Electron affinity and surface energy in films with (110) faces

This table covers 9 films with (110) faces. Its columns hold the electron affinity and surface energy, which we obtain from PBEsol calculations in VASP.

| crystal | crystal structure | film | electron affinity (eV) | surface energy (J/m²) |
|---|---|---|---|---|
| HgTe(110) | zinc blende | 11.6 Å | 4.5 | 0.188 |
| SnS(110) | rock salt | 8.1 Å | 3.7 | 0.246 |
| Na2HF(110) | P4/mmm | 9.4 Å | 0.7 | 0.247 |
| SiTe2(110) | I-42d | 20.0 Å | 4.5 | 0.471 |
| GeSe2(110) | I-42d | 8.2 Å | 4.6 | 0.514 |
| GeS2(110) | I-42d | 13.8 Å | 4.7 | 0.588 |
| Mg2Sn(110) | antifluorite | 4.8 Å | 3.3 | 0.623 |
| TiNiSi(110) | half-Heusler | 7.8 Å | 4.0 | 2.612 |
| BN(110) | zinc blende | 8.9 Å | 4.5 | 3.174 |

The surface energy is highest for BN(110) and lowest for HgTe(110): 3.174 J/m² against 0.188 J/m². Knowing the surface energy of a crystal in this table tells us little about its electron affinity.